Computed change in volume per atom, distance to the site's neighbours and substitution energy for gallium-doped crystals

The table lists the calculated change in volume per atom, distance to the site's neighbours and substitution energy of 7 gallium-doped crystals. All values were obtained with optB88-vdW in CP2K 2026.2.

| crystal | crystal structure | defect | change in volume (%) | mean distance to neighbours (Å) | substitution energy (eV) |
|---|---|---|---|---|---|
| Sn5C3 | P-43m | Ga-doped, cell of 32 atoms | −1.471 | 2.493 | −0.58 |
| ScNi2Sb | Heusler | Ga-doped, cell of 32 atoms | −1.220 | 2.564 | −0.49 |
| SiGe2Sn | R3m | Ga-doped, cell of 28 atoms | 0.164 | 2.533 | −0.32 |
| Ge2SnTe2Se | P3m1 | Ga-doped, cell of 24 atoms | −0.533 | 2.931 | −0.04 |
| Si3Pb | P-4m2 | Ga-doped, cell of 32 atoms | −2.061 | 2.443 | −0.80 |
| YSc2InN4 | Pmmm | Ga-doped, cell of 32 atoms | −1.601 | 2.245 | −0.45 |
| PtSnSe4 | P-3m1 | Ga-doped, cell of 24 atoms | −3.602 | 2.669 | −0.17 |

The largest distance to the site's neighbours in the table is found for Ga-doped Ge2SnTe2Se, at 2.931 Å, and the smallest for Ga-doped YSc2InN4, at 2.245 Å. Where the distance to the site's neighbours is larger, the substitution energy is mostly higher too. An exception to this trend is Ga-doped Sn5C3: its distance to the site's neighbours is larger than that of Ga-doped YSc2InN4 (2.493 Å vs 2.245 Å), yet its substitution energy is lower (−0.58 eV vs −0.45 eV). Averaged over the 4 crystals that contain tin, the distance to the site's neighbours is 2.656 Å. For the other crystals, the average is 2.417 Å.

The defects considered carry no charge, and the pure elements were taken as the reservoirs for exchanged atoms.